### The mean nearest-neighbour distance and formation energy of crystals of space group P-6m2 that contain niobium

For 16 crystals of space group P-6m2 that contain niobium, the mean nearest-neighbour distance and formation energy were calculated with PET-OMAD-S, using UPET. The results are collected in the table that follows. Mean atomic masses follow from the chemical formulas and are therefore not computed quantities.

```
crystal     mean nearest-neighbour distance (Å)  formation energy (eV/atom)  mean atomic mass (u)
CaMg14Nb                                 3.0587                       0.085                 29.58
Nb2VN3                                   2.1495                      −1.320                 46.46
Nb3VN4                                   2.1664                      −1.325                 48.21
HfTi2NbN4                                2.1475                      −1.741                 52.89
ScTi6Nb                                  2.8637                       0.066                 53.13
TaNb5N6                                  2.2131                      −1.353                 60.79
TaNb4C5                                  2.2522                      −0.254                 61.26
HfNb2Mo3N6                               2.1632                      −0.928                 61.35
TaNb4N5                                  2.2125                      −1.353                 62.26
HfNb3N4                                  2.1962                      −1.469                 64.15
ZrTaNb2N4                                2.1888                      −1.476                 64.25
Ta2Nb2VN5                                2.1764                      −1.334                 66.87
Hf2NbMoN4                                2.1930                      −1.346                 75.23
TaNb5As6                                 2.6101                      −0.716                 91.25
TaNbIr6                                  2.7211                      −0.659                178.40
NbIr6W                                   2.7094                      −0.503                178.76
```

Crystals with a larger mean nearest-neighbour distance tend, on the whole, to have a higher formation energy as well. The tendency does not hold everywhere. For HfNb3N4, the mean nearest-neighbour distance is 2.1962 Å, above the 2.1495 Å of Nb2VN3, but the formation energy of HfNb3N4, −1.469 eV/atom, is lower than that of Nb2VN3, −1.320 eV/atom. Similar mean nearest-neighbour distances of 2.1475 Å and 2.1632 Å conceal a clear difference in formation energy between HfTi2NbN4 and HfNb2Mo3N6: −1.741 eV/atom compared with −0.928 eV/atom. The largest mean nearest-neighbour distance in the table belongs to CaMg14Nb (3.0587 Å), the smallest to HfTi2NbN4 (2.1475 Å). Not every crystal in this list is known to be obtainable, and calculations of this sort cannot decide the question. A few exist only on paper.